**Crystals that contain gallium: minimum direct gaps**

We calculated the minimum direct gaps of 10 crystals that contain gallium with HSE06@PBE, using GPAW, and collected the results in the table. The structures used here come from an earlier relaxation with PBEsol, a different method. The formula alone determines the mean atomic mass, so that column is not a result of the calculations. Calculations like these do not tell us whether all of these crystals can be made. Some of them exist only on paper.

| crystal | structure | mean atomic mass (u) | minimum direct gap (eV) |
|---|---|---|---|
| Ba2LiGaO4 | P4/mmm | 52 | 3.3 |
| Al7GaN8 | Pmm2 | 23 | 4.5 |
| GaB3P4 | P-43m | 28 | 1.1 |
| Al2GaInN4 | I-42m | 37 | 3.1 |
| GaInP2 | I-42d | 62 | 2.0 |
| NbGaO4 | C2/m | 38 | 5.8 |
| GaB2P3 | I-4m2 | 31 | 1.3 |
| Al3GaAs2P2 | Pm | 45 | 2.0 |
| GaIn5P6 | P-4m2 | 69 | 1.5 |
| AlGa2P3 | P6_3mc | 43 | 2.4 |

The largest minimum direct gap in the table belongs to NbGaO4 (5.8 eV), the smallest to GaB3P4 (1.1 eV). Compare the minimum direct gap and mean atomic mass columns: no clear pattern links them. The 6 crystals that contain phosphorus have a mean minimum direct gap of 1.7 eV, the others one of 4.2 eV.